Table entries give the volume per atom and density for 20 crystals of four elements. These values come from PBE calculations carried out in GPAW.

```
crystal             volume per atom (Å³)  density (g/cm³)
ZrHfRuN3 (P-3m1)                   11.18           10.217
BaTi3Pb2O9 (P3m1)                  13.09            7.096
Co2PdPtGe2 (P-6m2)                 13.99           11.168
SrCaPBr (P4/mmm)                   28.69            3.452
GaInAsP (Pmm2)                     25.11            4.802
RbMg2AsS (I-4m2)                   31.07            2.576
Cs2Au2I5Br (Fmm2)                  43.69            5.222
Ba2VMoO6 (P4/mmm)                  13.05            6.585
Ba2TaSnO6 (P4/mmm)                 14.99            7.427
AlFe3Mo3Ge (Pm)                    13.95            8.259
ZrHfGe2O8 (P2)                     12.61            5.958
V2Pd2Si3Ge (Pm)                    14.95            6.548
Na2Ag2TeSe (P4mm)                  24.27            5.340
Ca2MgGe2Pb (P-4m2)                 28.49            4.439
Cu2HgSiTe4 (I-4)                   28.91            6.219
Cs2GaAgBr6 (Fm-3m)                 33.11            4.628
NaScHf2O6 (I-42m)                  12.67            6.827
Co2NiPtSi8 (P2/m)                  13.87            5.950
TiNbAlC (P-6m2)                    14.24            5.239
Sc3Zr3FeTe2 (Amm2)                 21.35            6.219
```

The volume per atom ranges from 11.18 Å³ for ZrHfRuN3 to 43.69 Å³ for Cs2Au2I5Br. A larger volume per atom usually goes together with a lower density in this table.

The tendency does not hold for Ba2TaSnO6 and ZrHfGe2O8: Ba2TaSnO6 has the larger volume per atom, 14.99 Å³ against 12.61 Å³, but a higher density, 7.427 g/cm³ against 5.958 g/cm³. The density of Ba2TaSnO6 exceeds that of ZrHfGe2O8 despite its larger volume per atom. The explanation lies in the mean atomic mass. For Ba2TaSnO6 it is 67.03 u, and for ZrHfGe2O8 it is 45.25 u. Density is this mass divided by the volume per atom, so the heavier atoms of Ba2TaSnO6 account for the difference. The calculations leave open whether all of these crystals can be made. Some exist only on paper.